Calculated substitution energy, change in volume per atom and gap between filled and empty levels for arsenic-doped crystals that contain carbon

This memo covers 7 arsenic-doped crystals that contain carbon. For each one the table gives substitution energy, change in volume per atom and gap between filled and empty levels, as calculated with PBEsol in the unnamed code.

```json
[
  {"crystal": "MnCN2", "crystal structure": "R-3m", "defect": "As-doped, cell of 32 atoms", "substitution energy (eV)": 3.2, "change in volume (%)": 4.97, "gap between filled and empty levels (eV)": 0.3},
  {"crystal": "Sc4C3", "crystal structure": "I-43d", "defect": "As-doped, cell of 28 atoms", "substitution energy (eV)": -0.1, "change in volume (%)": 4.53, "gap between filled and empty levels (eV)": 0.0},
  {"crystal": "MgCN2", "crystal structure": "R-3m", "defect": "As-doped, cell of 64 atoms", "substitution energy (eV)": 4.4, "change in volume (%)": 3.43, "gap between filled and empty levels (eV)": 2.9},
  {"crystal": "SiC", "crystal structure": "P6_3mc", "defect": "As-doped, cell of 72 atoms", "substitution energy (eV)": 3.9, "change in volume (%)": 2.00, "gap between filled and empty levels (eV)": 0.0},
  {"crystal": "Si2Ge2SnC", "crystal structure": "P3m1", "defect": "As-doped, −2% biaxial strain in the (0001) plane, cell of 24 atoms", "substitution energy (eV)": 0.3, "change in volume (%)": 0.19, "gap between filled and empty levels (eV)": 0.0},
  {"crystal": "Si6Ge3Sn2C", "crystal structure": "P1", "defect": "As-doped, cell of 48 atoms", "substitution energy (eV)": -0.2, "change in volume (%)": 0.05, "gap between filled and empty levels (eV)": 0.0},
  {"crystal": "CsAgC2", "crystal structure": "P4_2/mmc", "defect": "As-doped, cell of 32 atoms", "substitution energy (eV)": 1.5, "change in volume (%)": -0.59, "gap between filled and empty levels (eV)": 0.1}
]
```

Sorting by substitution energy mostly sorts by gap between filled and empty levels as well: crystals with a higher substitution energy generally show a larger gap between filled and empty levels. As-doped SiC and As-doped CsAgC2 are a case where it does not hold. As-doped SiC has 3.9 eV for substitution energy and As-doped CsAgC2 has 1.5 eV, yet the gap between filled and empty levels of As-doped SiC is smaller, at 0.0 eV against 0.1 eV. As-doped MgCN2 comes out on top for substitution energy with 4.4 eV, while As-doped Si6Ge3Sn2C sits at the bottom with −0.2 eV.

Defect energies are for neutral defects, with atoms exchanged with the pure elements.